The table lists the surface energy and mean nearest-neighbour distance of 16 films with (001) faces that contain oxygen, all calculated with PET-OMat-S+D3(BJ) in UPET.

| crystal | crystal structure | film | surface energy (J/m²) | mean nearest-neighbour distance (Å) |
|---|---|---|---|---|
| Zn2CuAs2O8(001) | P-1 | 6.3 Å | 0.425 | 1.7719 |
| Ag4WO4(001) | I4/mmm | 9.7 Å | 0.615 | 2.1120 |
| Ag2CO3(001) | P2_1/m | 14.8 Å | 0.628 | 1.5834 |
| ZrGeO4(001) | I4_1/a | 7.9 Å | 1.206 | 1.8456 |
| ZrTiO4(001) | P2/c | 7.7 Å | 1.231 | 1.9365 |
| SrZnO2(001) | Pnma | 16.9 Å | 1.254 | 2.0937 |
| MgO(001) | rock salt | 6.3 Å | 1.359 | 2.1037 |
| TiO2(001) | Pbcn | 9.8 Å | 1.360 | 1.8377 |
| ZrHfO4(001) | P2/c | 10.6 Å | 1.412 | 2.0615 |
| MgTi2O5(001) | Cmcm | 10.1 Å | 1.418 | 1.8488 |
| GaBiO3(001) | Pcca | 14.9 Å | 1.440 | 1.9191 |
| Si3GeO8(001) | Immm | 9.2 Å | 1.504 | 1.7589 |
| SnO2(001) | rutile | 4.8 Å | 2.196 | 1.9882 |
| TaNO(001) | P2_1/c | 10.1 Å | 2.198 | 1.9753 |
| MgTa2O6(001) | P4_2/mnm | 9.2 Å | 2.207 | 1.8970 |
| HfVO4(001) | P2_1 | 9.9 Å | 2.715 | 1.9775 |

No crystal in the table exceeds the mean nearest-neighbour distance of Ag4WO4(001), and none falls below that of Ag2CO3(001). Across the table, the mean nearest-neighbour distance and the surface energy vary without a clear connection. For Zn2CuAs2O8(001) the mean nearest-neighbour distance is 1.7719 Å and the surface energy 0.425 J/m². For Si3GeO8(001) the values are 1.7589 Å and 1.504 J/m², close in the first and clearly different in the second.